## Formation energy, Young's modulus and elastic constant C12 for crystals that contain platinum

For 14 crystals that contain platinum we ran PET-OMAD-S calculations in UPET. The table shows the resulting formation energy, Young's modulus and elastic constant C12. The mean atomic mass in the table is not a calculated result. It follows directly from the formula.

```
crystal      structure  formation energy (eV/atom)  Young's modulus (GPa)  C12 (GPa)  mean atomic mass (u)
HfPt2           I4/mmm                       -1.03                  158.5     204.62                 189.6
Pt6GeSb           I4mm                       -0.21                   98.8     221.99                 170.6
Pt6SiGe2           P-6                       -0.47                   97.1     203.69                 149.3
SrGa2Pt3        P6/mmm                       -0.86                  165.6      79.67                 135.4
GaPt             P2_13                       -0.65                  146.7     144.21                 132.4
Zr4Pt7Ge6        Im-3m                       -0.79                  116.2     150.00                 127.4
CuPtSn2          P-3m1                       -0.35                   98.5      90.72                 124.0
AlTlPt4P3I3       P3m1                       -0.29                   66.8      48.56                 123.8
La2AgPtGe2       P-6m2                       -0.92                   87.8      79.80                 121.0
MgHgPtSi        P6_3mc                       -0.43                  113.2     111.41                 112.0
Zn3Al2Pt3          R3m                       -0.46                   55.1     147.94                 104.4
ZnPtGe2          P-3m1                       -0.22                   36.8      80.90                 101.4
Mg3Pt2        P6_3/mmc                       -0.52                   58.4      65.08                  92.6
Li2CdPt          F-43m                       -0.42                   35.2      73.12                  80.3
```

The elastic constant C12 ranges from 48.56 GPa for AlTlPt4P3I3 up to 221.99 GPa for Pt6GeSb. If you compare pairs of crystals, the one with the higher elastic constant C12 mostly also has the higher mean atomic mass. Compare Zn3Al2Pt3 with SrGa2Pt3: Zn3Al2Pt3 has a higher elastic constant C12 (147.94 GPa versus 79.67 GPa), and still its mean atomic mass of 104.4 u is lower than the 135.4 u of SrGa2Pt3.